# Debye temperature, Poisson's ratio and bulk modulus for crystals that contain tantalum

The Debye temperature, Poisson's ratio and bulk modulus below were calculated for 16 crystals that contain tantalum with PBEsol, using the unnamed plane-wave code.

```
crystal              elastic Debye temperature (K)  Poisson's ratio  bulk modulus (GPa)
TaCu5 (C2/m)                                   319            0.361                 175
TaGaO4 (I4_1/amd)                              489            0.349                 249
Ta3SiC2 (P6_3/mmc)                             428            0.307                 263
ScZrTaO6 (P4_2nm)                              566            0.300                 209
Ta2Al5Ru (P4/mmm)                              419            0.282                 155
TaCo2 (cubic Laves)                            462            0.281                 272
Ta2Al5Ag (P4/mmm)                              406            0.270                 137
TaMoC2 (Pmm2)                                  600            0.268                 338
Ta2WMoN4 (Amm2)                                584            0.266                 374
Ta8BC3 (P422)                                  444            0.263                 282
TaSiP (P4/nmm)                                 476            0.254                 190
Ti3Ta3Si4 (Amm2)                               496            0.236                 189
Ta8B3C (P422)                                  469            0.232                 271
Ta3VCN3 (P3m1)                                 627            0.230                 339
TaNbV2C4 (P4/mmm)                              760            0.225                 322
Ta3VC4 (Cmmm)                                  638            0.221                 333
```

As Debye temperature rises, bulk modulus mostly rises too. ScZrTaO6 and Ta8BC3 break the pattern. The Debye temperature of ScZrTaO6 is higher (566 K against 444 K), but its bulk modulus is lower (209 GPa against 282 GPa). The 3 entries that contain vanadium average 331 GPa in bulk modulus, against 239 GPa for all other entries. Of all entries, Ta2WMoN4 has the highest bulk modulus (374 GPa) and Ta2Al5Ag the lowest (137 GPa).